### Maximum gap near the Fermi level and distance to the site's neighbours of point defects in crystals that contain antimony

Calculated quantities: maximum gap near the Fermi level and distance to the site's neighbours. Set: 19 point defects in crystals that contain antimony. Method: r2SCAN. Program: VASP 6.6.1.

| crystal | crystal structure | defect | max. gap near the Fermi level (eV) | mean distance to neighbours (Å) |
|---|---|---|---|---|
| AlGa2Sb3 | Cm | 16.7% Te | 0.499 | 2.76 |
| B2SbAs | R3m | Si-doped, cell of 32 atoms | 0.453 | 2.39 |
| Li3SbS3 | R-3 | Mg-doped, cell of 28 atoms | 2.055 | 2.65 |
| Al6SbAs4P | C222 | 6.25% Te | 1.454 | 2.70 |
| Ge3Sb2O9 | – | Si-doped, sheet, cell of 28 atoms | 4.703 | 1.62 |
| ScSb3Te2Se4 | – | Cd-doped, sheet, cell of 20 atoms | 1.274 | 2.97 |
| Al3Sb2P | Imm2 | 16.7% Si | 0.233 | 2.52 |
| AlIn2Sb3 | I-4m2 | Te-doped, cell of 30 atoms | 0.505 | 2.94 |
| AlGa2InSb3P | Pm | Ge-doped, cell of 32 atoms | 0.345 | 2.68 |
| PbSbS2Br | C2/m | As-doped, cell of 30 atoms | 0.963 | 2.84 |
| AlGaSbAs | R3m | Si-doped, cell of 28 atoms | 0.666 | 2.40 |
| LiZnSb | half-Heusler | S-doped, cell of 24 atoms | 0.262 | 2.64 |
| GaSb | zinc blende | V-doped, cell of 32 atoms | 0.532 | 2.67 |
| GaAlSb2 | Cm | 12.5% Si | 0.896 | 2.46 |
| Al5GaSb2P4 | Cm | 10% Mg | 0.206 | 2.62 |
| Al2GaInSb4 | Cm | 6.25% Te | 0.716 | 2.84 |
| InSb | zinc blende | Mg-doped, cell of 32 atoms | 0.202 | 2.80 |
| Ga3SbAs2 | P3m1 | S-doped, cell of 24 atoms | 0.286 | 2.50 |
| Ga4SnSb2Te | I-42m | Se-doped, cell of 32 atoms | 0.274 | 2.62 |

Of all entries, Si-doped Ge3Sb2O9 has the largest maximum gap near the Fermi level, 4.703 eV, and Mg-doped InSb the smallest, 0.202 eV. The values of distance to the site's neighbours and maximum gap near the Fermi level in the table are not related in a clear way. A close match in distance to the site's neighbours between Mg-doped Li3SbS3 and Al5GaSb2P4 with 10% Mg (2.65 Å, 2.62 Å) is accompanied by a clear difference in maximum gap near the Fermi level (2.055 eV, 0.206 eV).